The table below lists the shear modulus, formation energy, mean nearest-neighbour distance and bulk modulus of 7 crystals of three elements, all calculated with PBE in VASP 6.6.1.

| crystal | structure | shear modulus (GPa) | formation energy (eV/atom) | mean nearest-neighbour distance (Å) | bulk modulus (GPa) |
|---|---|---|---|---|---|
| Ni2CuIr | Pmmm | 88 | 0.04 | 2.5676 | 208.8 |
| LiTlF4 | R-3m | 16 | -2.12 | 2.0716 | 57.9 |
| Zn2CdSe3 | P3m1 | 21 | -0.66 | 2.5130 | 51.0 |
| Al3GaH12 | R-3m | 31 | 0.06 | 1.7307 | 33.3 |
| Ru4SiGe3 | R3 | 85 | -0.34 | 2.4418 | 181.6 |
| KNa3Se2 | P-4m2 | 10 | -1.04 | 3.0511 | 21.5 |
| RbHgCl3 | cubic perovskite | 9 | -1.15 | 2.9034 | 28.7 |

Looking down the columns, crystals with a higher shear modulus usually also show a higher formation energy. Compare Ni2CuIr with Al3GaH12. Although Ni2CuIr has the higher shear modulus, 88 GPa against 31 GPa, its formation energy of 0.04 eV/atom is lower than that of Al3GaH12, 0.06 eV/atom. The highest formation energy in the table belongs to Al3GaH12 (0.06 eV/atom). The lowest belongs to LiTlF4 (-2.12 eV/atom).